Listed below are 13 point defects in crystals that contain aluminium with their defect formation energy and maximum gap near the Fermi level, all calculated with PBE using CP2K.

```
crystal      crystal structure                                                     defect  defect formation energy (eV)  max. gap near the Fermi level (eV)
Al3InN4                     Pm                        Al-on-In antisite, cell of 32 atoms                         -3.57                                 2.4
YAl2N3                   P-3m1                         Al-on-Y antisite, cell of 24 atoms                          0.56                                 1.2
AlAgSe2                  I-42d                               Ag vacancy, cell of 31 atoms                          0.87                                 1.3
AlInCu2O4                 R-3m                               Cu vacancy, cell of 31 atoms                          0.90                                 0.9
AlInAsP                    R3m                         P-on-In antisite, cell of 28 atoms                          1.41                                 0.4
Al3Ga2As2P3                 Cm  P-on-Ga antisite (next to 3 As and 1 P), cell of 30 atoms                          2.46                                 0.8
AlGa2As3                  Imm2                               Ga vacancy, cell of 29 atoms                          3.47                                 0.6
Sc4AlN5                   C2/m                 N vacancy (next to 6 Sc), cell of 29 atoms                          3.58                                 0.5
Al4Ga3As7                  R3m                 As vacancy (site 7 of 7), cell of 41 atoms                          3.84                                 0.3
Al4AsP3                    R3m                               As vacancy, cell of 31 atoms                          3.84                                 0.8
AlN                   wurtzite                          Li interstitial, cell of 37 atoms                          4.06                                 4.0
GaAlN2                  Pmc2_1                  N vacancy (site 1 of 2), cell of 31 atoms                          4.66                                 2.2
Al6C3N2                   R-3m   N-on-Al antisite (next to 1 C and 3 N), cell of 33 atoms                          5.22                                 0.9
```

No clear trend links the defect formation energy to the maximum gap near the Fermi level here. The N-on-Al antisite in Al6C3N2 has the highest defect formation energy in the set, 5.22 eV, while the Al-on-In antisite in Al3InN4 has the lowest defect formation energy, -3.57 eV. Averaged over the 3 crystals that contain indium, the defect formation energy is -0.42 eV. The remaining crystals average 3.26 eV.